## Table of formation energy, density and lattice parameter a for crystals of space group P4/nmm that contain arsenic

For 6 crystals of space group P4/nmm that contain arsenic, the formation energy, density and lattice parameter a were calculated with WC using SIESTA 5.4.2 and are given below.

```
crystal    formation energy (eV/atom)  density (g/cm³)  a (Å)
NaFeAs                         -0.241            4.946   3.88
LaZn2InAs                      -0.431            7.110   4.64
LaZn2AlAs                      -0.453            6.189   4.50
LaZn2SnAs                      -0.472            7.079   4.73
LiBeAs                         -0.494            3.532   3.72
LaZn2GaAs                      -0.513            7.012   4.48
```

Values of lattice parameter a extend from 3.72 Å, calculated for LiBeAs, up to 4.73 Å, calculated for LaZn2SnAs. In most cases, the lattice parameter a is larger where the density is higher. One departure is seen for LaZn2InAs, whose density of 7.110 g/cm³ is higher than the 7.079 g/cm³ of LaZn2SnAs, while its lattice parameter a of 4.64 Å is smaller than the 4.73 Å of LaZn2SnAs. Along the series LaZn2AlAs 4.50 Å, LaZn2GaAs 4.48 Å, LaZn2InAs 4.64 Å, where only one element changes down a group, the lattice parameter a rises at some steps and falls at others.

These results do not indicate whether every crystal listed can be made, and some of the crystals exist only on paper.